Crystals that contain tellurium: calculated maximum zone-centre phonon frequency without LO shift and elastic constant C44

In the table that follows, each of 14 crystals that contain tellurium is listed with its maximum zone-centre phonon frequency without LO shift and elastic constant C44, as calculated in the unnamed plane-wave code with r2SCAN+rVV10.

| crystal | structure | max. phonon at Γ, no LO shift (cm⁻¹) | C44 (GPa) |
|---|---|---|---|
| Bi5AsTe3Se3 | P3m1 | 186.3 | 25 |
| Hf3Te5Se | R3 | 193.1 | 12 |
| Sn3TeSeS | P3m1 | 195.9 | 20 |
| PbAs2Te2Se2 | R-3m | 213.8 | 22 |
| Sb2Te2S | R3m | 217.7 | 23 |
| In4TeSe2S | P3m1 | 253.7 | 10 |
| WMoTe4 | P-6m2 | 291.6 | 19 |
| Ga2TeSe | P6_3mc | 295.3 | 9 |
| MoTeSe | P6_3mc | 324.7 | 17 |
| ReTeS | R3m | 380.5 | 7 |
| ZrWTe2S2 | P-6m2 | 408.4 | 14 |
| Mo4Te3Se4S | P3m1 | 410.2 | 16 |
| LaBiTe2O | P4/nmm | 421.5 | 6 |
| Al4TeSe2S | P3m1 | 461.8 | 8 |

- The elastic constant C44 ranges from 6 GPa for LaBiTe2O up to 25 GPa for Bi5AsTe3Se3.
- As a rule, though not without exceptions, a higher elastic constant C44 goes together with a lower maximum zone-centre phonon frequency without LO shift in this table.
- One exception is WMoTe4 compared with Hf3Te5Se. Its elastic constant C44 of 19 GPa exceeds the 12 GPa of Hf3Te5Se, while its maximum zone-centre phonon frequency without LO shift of 291.6 cm⁻¹ is higher than the 193.1 cm⁻¹ of Hf3Te5Se.
- The same kind of reversal occurs for Mo4Te3Se4S relative to Ga2TeSe. Here Mo4Te3Se4S is the crystal with the higher elastic constant C44, 16 GPa as opposed to 9 GPa, while its maximum zone-centre phonon frequency without LO shift turns out to be higher than that of Ga2TeSe (410.2 cm⁻¹ against 295.3 cm⁻¹).